# Summary of volume per atom and density across crystals that contain sulfur

This table holds volume per atom and density of 10 crystals that contain sulfur, each computed with B3PW91 using VASP 6.6.1.

```
crystal      structure  volume per atom (Å³)  density (g/cm³)
LaSO              Cmce                  19.5             5.31
Cu2ZnSnS4        I-42m                  20.3             4.50
Mg2PbS3          P-3m1                  20.6             4.74
ZnCuAgSnS4         I-4                  21.7             4.62
Cd2PbS3          P-3m1                  22.4             6.52
ZnAg2SnS4        I-42m                  23.3             4.70
ZnCd3TeSe2S       Amm2                  28.2             5.30
ZnCd3Te2SeS         Pm                  29.7             5.37
InCdSbS            R3m                  30.6             5.17
ScCdSbS            R3m                  30.6             4.22
```

The density is highest for Cd2PbS3 and lowest for ScCdSbS, at 6.52 g/cm³ and 4.22 g/cm³. Across these entries the density and the volume per atom vary without a clear pattern between them. Mean atomic mass in u, divided by volume per atom in Å³, then times 1.6605: that is the density in g/cm³. LaSO (density 5.31 g/cm³, volume per atom 19.5 Å³) and ZnCd3Te2SeS (density 5.37 g/cm³, volume per atom 29.7 Å³) match in density but not in volume per atom. Averaged over the 3 crystals that contain tin, the density is 4.61 g/cm³, against 5.23 g/cm³ for the remaining ones.